# On the formation energy, density and volume per atom of crystals that contain sulfur

For 14 crystals that contain sulfur, formation energy, density and volume per atom were calculated with vdW-DF-C09 in SIESTA 5.4.2 and are tabulated below.

| crystal | formation energy (eV/atom) | density (g/cm³) | volume per atom (Å³) |
|---|---|---|---|
| WSO (Cmmm) | −1.337 | 9.0 | 14.202 |
| NbMo3S8 (Pmm2) | −1.304 | 5.0 | 17.532 |
| NbMoS4 (C2/m) | −1.266 | 4.9 | 18.061 |
| WMoTeS3 (P2_1/m) | −0.923 | 7.2 | 19.485 |
| LiBiS2 (P4/mmm) | −0.873 | 5.4 | 21.714 |
| TiPtSe2S2 (C2/m) | −0.862 | 6.5 | 19.927 |
| GeS (Pnma) | −0.557 | 4.3 | 20.137 |
| Ge4PbS5 (I4/mmm) | −0.553 | 5.1 | 21.405 |
| Sn3Se2S4 (C2/m) | −0.516 | 4.9 | 24.067 |
| Bi4Se3S3 (P2/m) | −0.477 | 7.1 | 27.367 |
| Ga4Te2SeS (P3m1) | −0.453 | 5.0 | 26.837 |
| HgS (P6_3mc) | −0.363 | 7.5 | 25.862 |
| GaSb3Te2Se3S (Cm) | −0.297 | 5.9 | 26.823 |
| GeSnTeS (P4/mmm) | −0.276 | 5.5 | 26.304 |

Broadly, a crystal with a higher formation energy also has a larger volume per atom. An exception: GeSnTeS has the higher formation energy (−0.276 eV/atom against −0.477 eV/atom for Bi4Se3S3) but a smaller volume per atom (26.304 Å³ against 27.367 Å³).